We calculated the gap between filled and empty levels and maximum atomic spin moment of 6 point defects in crystals that contain nitrogen with PBE+D3(BJ) in Quantum ESPRESSO. The table reports the results. The crystal structures had been relaxed beforehand with a different method, r2SCAN.

\begin{tabular}{lrrrr}
\hline
crystal & crystal structure & defect & gap between filled and empty levels (eV) & max. spin moment of an atom (μB) \\
\hline
SiGe5N8 & Pm & N vacancy (site 1 of 8), cell of 27 atoms & 0.000 & 0.064 \\
Si3N4 & I-43d & N vacancy, cell of 27 atoms & 0.000 & 0.045 \\
SiGe2Sn3N8 & Imm2 & N interstitial, cell of 29 atoms & 0.000 & 0.265 \\
Al6P5N & P31m & N interstitial, cell of 37 atoms & 0.391 & 0.106 \\
Si2GeN4 & P1 & N vacancy (site 8 of 16), cell of 27 atoms & 0.546 & 0.068 \\
NaNO2 & Imm2 & Na vacancy, cell of 31 atoms & 0.050 & 0.128 \\
\hline
\end{tabular}

The maximum atomic spin moment is largest for the N interstitial in SiGe2Sn3N8 (0.265 μB). It is smallest for the N vacancy in Si3N4 (0.045 μB). Sorting the crystals by gap between filled and empty levels leaves their maximum atomic spin moments without a recognizable pattern.